## Point defects in crystals that contain oxygen: gap between filled and empty levels, change in volume per atom and distance to the site's neighbours

This table collects calculated gap between filled and empty levels, change in volume per atom and distance to the site's neighbours for 17 point defects in crystals that contain oxygen. The calculations were carried out in the unnamed code with r2SCAN.

```
crystal  crystal structure                      defect  gap between filled and empty levels (eV)  change in volume (%)  mean distance to neighbours (Å)
LuAsO4            I4_1/amd   P-doped, cell of 48 atoms                                     4.757                 -1.10                            1.547
La3FeO6                 R3                     16.7% N                                     1.516                 -0.41                            1.778
BiVO4               I4_1/a  Ti-doped, cell of 24 atoms                                     0.000                 -0.62                            1.840
LuVO4               I4_1/a  Ta-doped, cell of 24 atoms                                     3.024                  1.66                            1.864
YGaO3               P6_3cm  Ge-doped, cell of 30 atoms                                     0.000                  0.94                            1.935
Ta2O5                 C2/c                      25% Ir                                     0.068                 -1.63                            1.956
SrTiO3    cubic perovskite  Ir-doped, cell of 40 atoms                                     0.000                  0.29                            1.977
InCuO2                R-3m                     6.25% S                                     0.670                  3.47                            1.990
V2O5                  Pmmn  Zr-doped, cell of 28 atoms                                     1.434                 -0.32                            2.070
AlAgO2            P6_3/mmc                    12.5% As                                     0.317                  3.62                            2.073
CdO               P4_2/mnm  In-doped, cell of 32 atoms                                     0.000                  0.10                            2.081
LiNbO3                 R3c  Re-doped, cell of 70 atoms                                     1.481                 -0.32                            2.093
CuScO2            P6_3/mmc                       25% P                                     0.000                 11.67                            2.125
NbInO4                P2/c  Cd-doped, cell of 24 atoms                                     0.000                  1.39                            2.252
BiFeO3                 R3c   P-doped, cell of 30 atoms                                     0.000                  4.87                            2.253
ZnGaNO              Pca2_1  As-doped, cell of 32 atoms                                     1.328                  4.65                            2.295
BaO              NiAs type                    2.78% Br                                     0.000                  2.05                            3.061
```

Looking at the distance to the site's neighbours, the two ends of the range are BaO with 2.78% Br at 3.061 Å and P-doped LuAsO4 at 1.547 Å. On the whole, crystals with a larger change in volume per atom also have a larger distance to the site's neighbours, although the pattern is not perfect.

One exception concerns Ta-doped LuVO4 and Re-doped LiNbO3. The change in volume per atom is larger for Ta-doped LuVO4 (1.66 %) than for Re-doped LiNbO3 (-0.32 %), while the distance to the site's neighbours of Ta-doped LuVO4, at 1.864 Å, is smaller than that of Re-doped LiNbO3, at 2.093 Å. Likewise, AlAgO2 with 12.5% As has a larger change in volume per atom than Cd-doped NbInO4 (3.62 % and 1.39 % respectively), but the distance to the site's neighbours of AlAgO2 with 12.5% As is smaller, with 2.073 Å against 2.252 Å.